**On the maximum atomic spin moment and maximum gap near the Fermi level of point defects in crystals that contain aluminium**

The following table gives calculated values of the maximum atomic spin moment and maximum gap near the Fermi level for 6 point defects in crystals that contain aluminium. All calculations were carried out with revPBE in GPAW 26.7.0. The calculations started from structures that had already been relaxed with PBEsol.

| crystal | crystal structure | defect | max. spin moment of an atom (μB) | max. gap near the Fermi level (eV) |
|---|---|---|---|---|
| Al4C3 | R-3m | Al vacancy (site 1 of 2), cell of 27 atoms | 0.1 | 0.5 |
| Al2InP3 | Imm2 | P vacancy (next to 2 Al and 2 In), cell of 29 atoms | 0.1 | 0.9 |
| AlN | Cmc2_1 | 12.5% Cd, +3% biaxial strain in the (10-10) plane | 0.1 | 2.6 |
| ScAlIn2O6 | R3 | In vacancy (site 2 of 2), cell of 39 atoms | 0.3 | 2.7 |
| ScAl2GaO6 | Cm | Al vacancy (site 1 of 2), cell of 29 atoms | 0.5 | 3.6 |
| YAl3O6 | R3 | Hf-doped, cell of 40 atoms | 0.5 | 4.7 |

The maximum atomic spin moment and the maximum gap near the Fermi level went largely together: a larger maximum atomic spin moment usually came with a larger maximum gap near the Fermi level.